Below are 7 crystals of space group Pm-3m with their density and lattice parameter a, each calculated with B3LYP using VASP.

```
crystal  density (g/cm³)  a (Å)
Ge                   5.7  2.758
Nb                   7.3  2.768
As                   5.9  2.764
Ga                   5.5  2.759
Hf                  11.7  2.939
Au                  14.9  2.803
Sb                   6.7  3.115
```

The lattice parameter a is largest for Sb, with 3.115 Å, and smallest for Ge, with 2.758 Å. If you sort the crystals by lattice parameter a, the density mostly increases along with it, though a few crystals break the pattern. The trend does not hold for Sb and Au. With 3.115 Å against 2.803 Å, Sb has the larger lattice parameter a, and still its density, at 6.7 g/cm³, is lower than that of Au, at 14.9 g/cm³.